# Results for crystals of space group R3m: band gaps

Listed here are band gaps for 11 crystals of space group R3m. They were obtained from calculations with FLEUR MaX-R8.1 at the PBEsol level. The crystal structures had been relaxed with HSE06 before these calculations. Mean atomic masses in the table are derived from the formulae, not from the calculations.

```
crystal	mean atomic mass (u)	band gap (eV)
Sc2ZnO4	31	2.76
Sc2CdO4	38	2.20
BaSrTi2O6	42	2.33
K2TaNbO6	45	2.21
BaTiO3	47	2.58
AlCdPS	51	1.70
ScCdPS	55	1.70
InCdPS	73	0.60
InAgSeS	83	0.00
AgSbSeS	85	0.00
GeTe	100	0.45
```

In general, the mean atomic mass is lower where the band gap is larger. The relation is a tendency, not a rule. A counterexample is BaTiO3 against Sc2CdO4: its band gap is larger (2.58 eV against 2.20 eV), but its mean atomic mass of 47 u is higher than the 38 u of Sc2CdO4. Averaged over the 5 crystals that contain oxygen, the band gap is 2.42 eV, against 0.74 eV for the remaining crystals.